Each of the 15 crystals with the cubic Laves structure in this table comes with its net spin moment per atom and volume per atom, as calculated with PBEsol in VASP 6.6.1.

| crystal | net moment per atom (μB) | volume per atom (Å³) |
|---|---|---|
| GdCd2 | 2.5 | 23.5 |
| YFe2 | 1.0 | 15.0 |
| AlCo2 | 0.8 | 11.7 |
| HfFe2 | 1.0 | 13.5 |
| TiCo2 | 0.0 | 11.7 |
| Fe2Ni | 1.5 | 11.1 |
| ZrFe2 | 1.0 | 13.8 |
| CeMg2 | 0.3 | 25.6 |
| TiTa2 | 0.3 | 18.4 |
| GdCo2 | 0.0 | 14.4 |
| YCo2 | 0.6 | 14.6 |
| DyAl2 | 1.6 | 19.5 |
| TiZn2 | 0.4 | 14.5 |
| MgRu2 | 0.3 | 15.6 |
| SrCo2 | 0.8 | 16.4 |

In this set, the net spin moment per atom does not follow the volume per atom in any obvious way. Of all the crystals here, CeMg2 has the largest volume per atom (25.6 Å³) and Fe2Ni the smallest (11.1 Å³).